## Calculated ionisation energy and minimum direct gap for sheets that contain tin

The table lists ionisation energy and minimum direct gap for 12 sheets that contain tin, all calculated with r2SCAN+D3(BJ) in VASP. The crystal structures had been relaxed with PBE+D3(BJ) beforehand.

```
crystal,form,ionisation energy (eV),minimum direct gap (eV)
Na2SnH6O6,2 layers,6.10,4.362
BaSnF4,2 layers,5.90,3.817
SnSe2,single layer,6.29,1.393
SnPbO2,2 layers,5.59,2.580
GeSn3Se8,single layer,6.17,0.755
Sn3Se2S4,single layer,6.45,1.269
SnS2,single layer,7.07,2.161
SnPb3I8,2 layers,6.17,2.561
Mg2SnBr6,2 layers,6.45,3.362
MgSn2O3,2 layers,5.10,1.894
SnO,3 layers,4.42,2.229
SnO2,single layer,8.78,3.702
```

The highest ionisation energy was found for SnO2, at 8.78 eV. The lowest ionisation energy was that of SnO, at 4.42 eV. The data gave no sign of a clear link between ionisation energy and minimum direct gap. Na2SnH6O6 and SnPb3I8 had nearly the same ionisation energy (6.10 eV and 6.17 eV) but clearly different minimum direct gap: 4.362 eV against 2.561 eV.